Computed density of states near the Fermi level and volume per atom of selected crystals that contain gallium

The calculations used optB88-vdW as implemented in VASP. They were carried out for 16 crystals that contain gallium. The table gives the resulting density of states near the Fermi level and volume per atom. Unlike the other columns, the mean atomic mass is fixed by the formula.

```
crystal    structure  DOS within 0.2 eV of the Fermi level (states/eV per atom)  mean atomic mass (u)  volume per atom (Å³)
Li6GaCu        P-6m2                                                      0.384                  21.9                 15.91
GaB2As2P        P3m1                                                      0.084                  45.4                 16.16
Ga2PN           P3m1                                                      0.084                  46.1                 16.06
Ga2AsN           R3m                                                      0.135                  57.1                 17.35
TiGaNi         P-62m                                                      0.674                  58.8                 13.87
Sr3GaO         Pm-3m                                                      1.006                  69.7                 26.77
AlGaRu2      Heusler                                                      0.862                  74.7                 13.69
Ga2TeS        P4/mmm                                                      0.367                  74.8                 22.62
GaBiN2          R-3m                                                      0.066                  76.7                 13.34
Ga3Rh     Cu3Au type                                                      0.589                  78.0                 15.49
GaRh5P        P4/mmm                                                      0.791                  87.9                 14.29
GaPd5P        P4/mmm                                                      0.140                  90.4                 15.16
LuGa3     Cu3Au type                                                      0.369                  96.0                 18.68
Zr2GaSb3       P-4m2                                                      0.389                 102.9                 22.96
GaAuSe2         P3m1                                                      0.302                 106.2                 26.59
GaAu5P        P4/mmm                                                      0.346                 155.1                 18.47
```

The highest density of states near the Fermi level in the table belongs to Sr3GaO, with 1.006 states/eV per atom. The lowest belongs to GaBiN2, with 0.066 states/eV per atom. No clear tendency links the density of states near the Fermi level to the mean atomic mass here. Li6GaCu and Zr2GaSb3 are close in density of states near the Fermi level, with 0.384 states/eV per atom and 0.389 states/eV per atom. They are far apart in mean atomic mass, with 21.9 u and 102.9 u.